### Density of states near the Fermi level and formation energy in crystals of two elements

Calculations with PBE in SIESTA give the density of states near the Fermi level and formation energy shown here. The set holds 10 crystals of two elements. The formula fixes the mean atomic mass. It is not an output of the calculations.

| crystal | structure | mean atomic mass (u) | DOS within 0.2 eV of the Fermi level (states/eV per atom) | formation energy (eV/atom) |
|---|---|---|---|---|
| AlPb3 | P-6m2 | 162.15 | 0.571 | 0.1701 |
| HfC | P6_3/mmc | 95.25 | 0.086 | −0.7407 |
| Mg3Au | P6_3/mmc | 67.47 | 0.306 | −0.3596 |
| LuGa3 | Cu3Au type | 96.03 | 0.377 | −0.4816 |
| CoSi2 | fluorite | 38.37 | 0.354 | −0.4332 |
| Ti7Nb | Im-3m | 53.50 | 2.188 | 0.0825 |
| TaAl3 | I4/mmm | 65.47 | 0.167 | −0.3251 |
| Co2Cu | I4/mmm | 60.47 | 0.983 | 0.1228 |
| FeNi3 | Cu3Au type | 57.98 | 0.713 | −0.0966 |
| FeCo | CsCl type | 57.39 | 0.641 | −0.0895 |

As a rule, a higher formation energy goes with a higher density of states near the Fermi level. Some crystals may not follow it. Take TaAl3 and LuGa3. TaAl3 has the higher formation energy, −0.3251 eV/atom against −0.4816 eV/atom. But its density of states near the Fermi level is lower, 0.167 states/eV per atom against 0.377 states/eV per atom. The highest density of states near the Fermi level belongs to Ti7Nb (2.188 states/eV per atom). The lowest density of states near the Fermi level belongs to HfC (0.086 states/eV per atom).